# Crystals of two elements: computed density of states near the Fermi level and Fermi velocity

The following density of states near the Fermi level and Fermi velocity of 10 crystals of two elements were calculated with GPAW 26.7.0 at the WC level. The geometries were relaxed with PBEsol prior to these calculations. The formula alone fixes the mean atomic mass, so this column is not a computed result.

```
crystal           mean atomic mass (u)  DOS within 0.2 eV of the Fermi level (states/eV per atom)  mean Fermi velocity (×10⁵ m/s)
AlSb (NiAs type)                 74.37                                                       0.37                             8.2
Si3C (R3m)                       24.07                                                       0.22                             8.1
TiP2 (P6/mmm)                    36.60                                                       0.77                             5.1
SrPb (Cmcm)                     147.41                                                       0.44                             4.5
PtRu3 (Pmm2)                    124.57                                                       1.08                             3.9
Fe3Sn (Fm-3m)                    71.56                                                       0.85                             3.3
MnZn (CsCl type)                 60.16                                                       0.51                             2.8
CoRh (C2/m)                      80.92                                                       1.64                             2.7
GaFe3 (Fm-3m)                    59.31                                                       0.83                             2.5
Fe3Si (Fm-3m)                    48.91                                                       0.90                             1.9
```

Crystals with a higher Fermi velocity mostly have a lower density of states near the Fermi level, though not without exception. PtRu3 and GaFe3 go against this tendency: PtRu3 has the higher Fermi velocity (3.9 ×10⁵ m/s against 2.5 ×10⁵ m/s), yet its density of states near the Fermi level is higher (1.08 states/eV per atom against 0.83 states/eV per atom).